Computed density, mean nearest-neighbour distance and formation energy for crystals of space group P6_3/mmc

The table lists the density, mean nearest-neighbour distance and formation energy of 8 crystals of space group P6_3/mmc, calculated with PBEsol in Quantum ESPRESSO 7.5. Only the chemical formula is needed for the mean atomic mass, so it is not a result of the calculations.

```
crystal,mean atomic mass (u),density (g/cm³),mean nearest-neighbour distance (Å),formation energy (eV/atom)
InAuTe,146.46,9.3,2.96,-0.03
GaAuO2,74.67,10.4,2.02,-1.22
Na3Bi,69.49,3.8,3.16,-0.38
AlMo3C2,56.48,7.7,2.21,-0.11
Ga2Cd4O7,53.93,6.6,2.08,-1.26
GaAgO2,52.40,7.3,2.02,-1.30
GaCuO2,41.32,6.3,1.88,-1.38
Mg3Be,20.48,1.9,2.87,0.25
```

In this set, GaCuO2 has the smallest mean nearest-neighbour distance, 1.88 Å, and Na3Bi the largest, 3.16 Å. The mean nearest-neighbour distance and the formation energy tend to rise together: a larger mean nearest-neighbour distance usually comes with a higher formation energy. The tendency fails for Na3Bi and Mg3Be. Although Na3Bi has the larger mean nearest-neighbour distance, 3.16 Å against 2.87 Å, its formation energy of -0.38 eV/atom is lower than the 0.25 eV/atom of Mg3Be.